None of the numbers in this table were measured. They are the densities of states near the Fermi level of 6 crystals that contain hafnium, computed with LDA (VWN) in FLEUR. The atomic positions and cell shapes come from an earlier relaxation with rev-vdW-DF2, a different method from the one used for the values themselves. Only the mean atomic mass does not come from the calculations, since it is determined by the formula.

| crystal | mean atomic mass (u) | DOS within 0.2 eV of the Fermi level (states/eV per atom) |
|---|---|---|
| HfPdSe4 (P2/m) | 100.13 | 0.3 |
| HfWTe2S2 (P-6m2) | 113.61 | 0.5 |
| HfC (P3m1) | 95.25 | 0.3 |
| HfTiTe4 (P-3m1) | 122.79 | 0.4 |
| HfMo2Se6 (P-3m1) | 93.80 | 0.4 |
| HfPt2Se6 (P-3m1) | 115.83 | 0.1 |

The density of states near the Fermi level does not appear to follow the mean atomic mass in any clear way for this set of crystals. If we separate the 3 crystals that contain selenium from the rest, the mean density of states near the Fermi level comes to 0.3 states/eV per atom for that group and 0.4 states/eV per atom for the others.